## Calculated minimum direct gap and effective electron mass for crystals that contain boron

For 16 crystals that contain boron, the minimum direct gap and effective electron mass were calculated with r2SCAN+D3(BJ) using the unnamed code, and the results are given below.

```
crystal    structure  minimum direct gap (eV)  electron mass (mₑ)
LiGeBO4          I-4                      5.9                0.58
AlB3N4          Imm2                      3.4                0.71
AlGa2BN4        Pmm2                      2.7                0.30
BSbO4       I4_1/amd                      2.5                0.30
AuBS2          I-42d                      2.1                0.24
Al2GaB3N6      P-6m2                      2.0                0.87
AlGa2BP4        Pmm2                      1.8                0.34
B2PN            Amm2                      1.4                0.47
B3PN2           Amm2                      1.2                0.27
GaB2N3           R32                      1.1                0.72
AlBPN          P-6m2                      1.0                0.23
InBPN          P-6m2                      1.0                0.27
AlB5P3N3        Amm2                      0.8                0.26
GaB5P3N3        Amm2                      0.8                0.22
InB5P3N3        Amm2                      0.7                0.17
B2PN           P-6m2                      0.6                0.12
```

Al2GaB3N6 had the largest effective electron mass in the table (0.87 mₑ), and B2PN (P-6m2) had the smallest effective electron mass (0.12 mₑ). Crystals with a larger effective electron mass mostly had a larger minimum direct gap as well. Against this tendency, the minimum direct gap of GaB2N3 (1.1 eV) was smaller than that of AlGa2BN4 (2.7 eV), even though its effective electron mass was larger (0.72 mₑ against 0.30 mₑ). A similar effective electron mass did not mean a similar minimum direct gap: AlB3N4 and GaB2N3 had 0.71 mₑ and 0.72 mₑ, yet 3.4 eV and 1.1 eV.